## Hydrogen interstitials and their maximum atomic spin moment and maximum shift of a host atom

Below are maximum atomic spin moment and maximum shift of a host atom of 11 hydrogen interstitials, calculated with PBEsol using VASP 6.6.1.

\begin{tabular}{lrrrr}
\hline
crystal & crystal structure & defect & max. spin moment of an atom (μB) & max. shift of a host atom (Å) \\
\hline
Mg3B2O6 & Pnnm & H interstitial, cell of 45 atoms & 0.190 & 0.34 \\
FeNi3 & Cu3Au type & H interstitial, cell of 33 atoms & 2.846 & 0.03 \\
Cs2NaAlCl6 & Fm-3m & H interstitial, cell of 31 atoms & 0.206 & 0.71 \\
LiCoO2 & R-3m & H interstitial, cell of 29 atoms & 0.277 & 0.28 \\
AlN & wurtzite & H interstitial, cell of 37 atoms & 0.264 & 0.04 \\
TiVO4 & Cmmm & H interstitial, cell of 25 atoms & 1.116 & 0.39 \\
Cs2Se & Pnma & H interstitial, cell of 25 atoms & 0.185 & 0.10 \\
ZnBeSe2 & R3m & H interstitial, cell of 29 atoms & 0.217 & 0.14 \\
MgCr2O4 & I4\_1/amd & H interstitial, cell of 29 atoms & 3.134 & 0.45 \\
CrCuS2 & R3m & H interstitial, cell of 29 atoms & 2.796 & 0.36 \\
Mg2MnB6 & C2/m & H interstitial, cell of 28 atoms & 2.179 & 0.12 \\
\hline
\end{tabular}

Of all entries, the H interstitial in Cs2NaAlCl6 has the largest maximum shift of a host atom (0.71 Å) and the H interstitial in FeNi3 the smallest (0.03 Å). Sorting the table by maximum shift of a host atom leaves the maximum atomic spin moment without any clear pattern.